## Calculated change in volume per atom and distance to the site's neighbours for point defects in crystals that contain selenium

The following table collects the change in volume per atom and distance to the site's neighbours for 16 point defects in crystals that contain selenium. Every entry comes from a calculation with PBE+D3(BJ) in GPAW 26.7.0.

```
crystal      crystal structure                                               defect  change in volume (%)  mean distance to neighbours (Å)
GaIn3Te2Se2               P3m1                                             16.7% Si                 −2.36                            2.578
GeSn4Se5S5                P3m1                                             8.33% Bi                  0.71                            2.831
Ga2In2TeSe3               P3m1     12.5% Ge, −3% biaxial strain in the (0001) plane                  0.11                            2.600
ZnPbSeS                   P3m1                                               25% Al                 −2.85                            2.388
GaInSe2                  P-6m2                           Zn-doped, cell of 32 atoms                 −2.26                            2.497
Ga3InTe2Se2               P3m1                                               25% As                 −1.87                            2.470
WMoSe4                   P-6m2  6.25% Cl, +0.75% biaxial strain in the (0001) plane                 −0.43                            2.508
SbSeI                     Pnma                                             12.5% Mg                 −0.41                            2.768
MoSe2                 P6_3/mmc     12.5% Nb, +3% biaxial strain in the (0001) plane                 −0.79                            2.572
Pt3Se5S                   P3m1                                               20% Cl                  2.04                            2.604
ScNbSe2S2                 P3m1                           As-doped, cell of 24 atoms                 −0.53                            2.625
Ta2Mo2SeS7                P3m1                           Cl-doped, cell of 36 atoms                 −0.04                            2.513
Hf4Te3Se5                   Cm                                                20% P                 −3.76                            2.566
Hf2TiSe3S3                P3m1                           Bi-doped, cell of 36 atoms                  1.52                            2.880
TaSe2                CdI2 type   12.5% P, −2.25% biaxial strain in the (0001) plane                 −1.90                            2.462
NbWSe2S2                 P-6m2                                               25% Br                  0.37                            2.631
```

There is a clear tendency here: where the distance to the site's neighbours is larger, the change in volume per atom is usually larger too. A departure from this is found for GaIn3Te2Se2 with 16.7% Si and WMoSe4 with 6.25% Cl. Although the distance to the site's neighbours of GaIn3Te2Se2 with 16.7% Si is larger (2.578 Å versus 2.508 Å), its change in volume per atom is smaller (−2.36 % versus −0.43 %).